Band gaps of crystals that contain phosphorus

We calculate the band gaps of 8 crystals that contain phosphorus with PBEsol+SOC, running GPAW 26.7.0, and collect the results in this table. A prior relaxation with LDA provides the crystal structures for these calculations. The mean atomic mass column needs only the formula of each crystal, not a calculation. These results describe crystals that may or may not be made in practice, and some of them exist only on paper.

| crystal | band gap (eV) | mean atomic mass (u) |
|---|---|---|
| Al2GaInP4 (Pm) | 1.247 | 45.3 |
| LiAlPBr (R3m) | 0.000 | 36.2 |
| Al2GaSbP2 (P3m1) | 0.000 | 51.2 |
| Al2InBP4 (Pm) | 0.655 | 37.9 |
| LiAlPI (R3m) | 0.000 | 47.9 |
| AlInP2 (Pmc2_1) | 1.393 | 50.9 |
| LiAlPCl (R3m) | 0.000 | 25.1 |
| GaAlP2 (Pmc2_1) | 1.299 | 39.7 |

The band gap varies without any clear dependence on the mean atomic mass. The mean atomic mass hardly separates Al2GaSbP2 (51.2 u) from AlInP2 (50.9 u), yet their band gaps differ clearly, at 0.000 eV and 1.393 eV.